### Crystals of space group P4/mmm: calculated Debye temperature and volume per atom

All values of Debye temperature and volume per atom in the table refer to 15 crystals of space group P4/mmm and were computed with UPET at the PET-OMat-S level.

```
crystal     elastic Debye temperature (K)  volume per atom (Å³)
ReMoO6                             676.05                 13.77
Mg3BN3                             664.02                 10.91
TaMoC2                             562.51                 10.84
NbCo2Rh                            497.69                 13.07
Ti4Co4NiRu                         450.52                 12.97
Ga2RhRu                            395.38                 13.91
HfTiRu4Si4                         364.84                 15.38
Mn5Mo3                             364.28                 13.05
CoPtSi4                            354.93                 14.41
Ta2WMo3                            328.21                 16.54
AgMo                               277.03                 16.35
In4AuPd                            194.17                 23.59
CsSnI2Br                           125.50                 46.93
In2AgSn                            119.93                 24.85
PdPtSi2                            112.88                 14.40
```

The largest volume per atom in the table is found for CsSnI2Br, at 46.93 Å³, and the smallest for TaMoC2, at 10.84 Å³. Across the table, the Debye temperature generally runs opposite to the volume per atom: where the volume per atom is larger, the Debye temperature is usually lower. For Ta2WMo3 and PdPtSi2 the tendency does not hold. With 16.54 Å³, the volume per atom of Ta2WMo3 is larger than the 14.40 Å³ of PdPtSi2, yet its Debye temperature, 328.21 K, is higher than 112.88 K. The volume per atom of CoPtSi4 (14.41 Å³) is close to that of PdPtSi2 (14.40 Å³), yet the two differ markedly in Debye temperature, with 354.93 K against 112.88 K.

Calculations of this kind do not show whether all of these crystals can be made, and some of them exist only on paper.